# Calculated distance to the site's neighbours and change in volume per atom for indium-doped crystals

Below are 8 indium-doped crystals. For each, the distance to the site's neighbours and change in volume per atom are given. The values come from N12 calculations in VASP 6.6.1.

```
crystal     crystal structure                      defect  mean distance to neighbours (Å)  change in volume (%)
Ta2GaC               P6_3/mmc  In-doped, cell of 32 atoms                           2.9805                  1.22
MgAg2SnTe4              I-42m  In-doped, cell of 40 atoms                           2.8371                  0.83
HgSe              zinc blende  In-doped, cell of 32 atoms                           2.6255                  0.80
Cu2HgSnSe4              I-42m  In-doped, cell of 40 atoms                           2.5925                 -0.19
Cu2HgGeS4               I-42m  In-doped, cell of 32 atoms                           2.5233                  0.75
PbO2                     Pa-3  In-doped, cell of 24 atoms                           2.1809                 -0.73
Zn3N2                    Ia-3  In-doped, cell of 40 atoms                           2.1790                  2.26
AlAgO2               P6_3/mmc  In-doped, cell of 32 atoms                           2.0877                  4.31
```

The change in volume per atom ranges from -0.73 % for In-doped PbO2 to 4.31 % for In-doped AlAgO2. The distance to the site's neighbours does not predict the change in volume per atom here. No clear tendency is visible. In-doped PbO2 and In-doped Zn3N2 have nearly the same distance to the site's neighbours: 2.1809 Å and 2.1790 Å. Their change in volume per atom differs clearly: -0.73 % and 2.26 %.